For 8 crystals that contain sulfur, the band gaps were computed with PBE+D3(BJ), using GPAW. The results are given in the table. All structures used here were first relaxed with r2SCAN+D3(BJ). No calculation was needed for the mean atomic mass, since it follows from the formula.

```
crystal     structure  mean atomic mass (u)  band gap (eV)
SnS2            I-42d                    61           1.87
Ga4Hg4Se7S       P3m1                   104           0.00
SnS2            Fd-3m                    61           1.20
Ga4In4Se7S         Pm                    83           0.54
SnS2        CdI2 type                    61           1.39
Ga4In4Se7S       P3m1                    83           0.54
SnS2           P6_3mc                    61           1.23
Sn2SeS3          C2/m                    69           0.94
```

The band gap and the mean atomic mass tend to move in opposite directions here: a larger band gap usually comes with a lower mean atomic mass.